For 9 sheets that contain oxygen I ran PBEsol calculations in VASP 6.6.1. The table shows the resulting ionisation energy, effective hole mass and band gap.

| crystal | ionisation energy (eV) | hole mass (mₑ) | band gap (eV) |
|---|---|---|---|
| ZrSnO4 | 8.02 | 1.814 | 2.640 |
| CaH2O2 | 4.83 | 1.252 | 3.705 |
| Pb3SO6 | 5.99 | 1.215 | 2.682 |
| NiH2O2 | 2.16 | 1.086 | 0.787 |
| Sn3SO6 | 5.71 | 1.033 | 2.174 |
| WO2 | 6.39 | 0.766 | 1.433 |
| W3MoO8 | 6.46 | 0.751 | 1.283 |
| SrBiO2F | 4.77 | 0.445 | 1.406 |
| Tl2O | 4.86 | 0.231 | 0.750 |

Crystals with a larger effective hole mass mostly have a larger band gap as well, though not in every case. It doesn't hold for every pair. For NiH2O2 I get an effective hole mass of 1.086 mₑ and a band gap of 0.787 eV, for WO2 an effective hole mass of 0.766 mₑ and a band gap of 1.433 eV, so NiH2O2 has the larger effective hole mass but its band gap is smaller. The effective hole mass ranges from 0.231 mₑ for Tl2O up to 1.814 mₑ for ZrSnO4.